For 10 crystals with the rock-salt structure that contain bismuth, the table gives the Fermi velocity and mean nearest-neighbour distance as we calculate them with r2SCAN, using VASP 6.6.1. We add the mean atomic mass from the formula. It is not a result of the calculations.

```
crystal  mean Fermi velocity (×10⁵ m/s)  mean nearest-neighbour distance (Å)  mean atomic mass (u)
HoBi                                1.1                                 3.16                186.95
BiTe                               12.0                                 3.24                168.29
InBi                               10.7                                 3.13                161.90
AgBi                               11.7                                 2.95                158.43
PdBi                               11.1                                 2.84                157.70
BiSe                               10.0                                 3.06                143.98
GaBi                               12.4                                 2.97                139.35
CuBi                               12.2                                 2.79                136.26
NiBi                                8.9                                 2.70                133.84
ScBi                                6.2                                 3.01                126.97
```

We find no clear link between mean nearest-neighbour distance and Fermi velocity here. Of all entries, GaBi shows the highest Fermi velocity (12.4 ×10⁵ m/s) and HoBi the lowest Fermi velocity (1.1 ×10⁵ m/s).